Let us work through a set of 8 crystals of space group I-4m2 that contain oxygen. Their band gaps were calculated with SIESTA 5.4.2 at the PBE level and are listed below. Keep in mind that the geometries come from an earlier relaxation with LDA. The mean atomic mass needs no calculation of the electronic structure. The formula is enough to give it.

| crystal | mean atomic mass (u) | band gap (eV) |
|---|---|---|
| TaNbAl2O8 | 38 | 3.3 |
| TaNbIn2O8 | 53 | 2.6 |
| TaNbB2O8 | 35 | 3.0 |
| NbAlSiGeO8 | 29 | 3.4 |
| VO | 33 | 0.0 |
| MnO | 35 | 0.0 |
| TaNbGa2O8 | 45 | 3.3 |
| TaNbP2O8 | 39 | 0.0 |

In this set of crystals, knowing the band gap tells us little about the mean atomic mass. Going down the group in the series TaNbB2O8 3.0 eV, TaNbAl2O8 3.3 eV, TaNbGa2O8 3.3 eV, TaNbIn2O8 2.6 eV, the band gap shows no steady trend.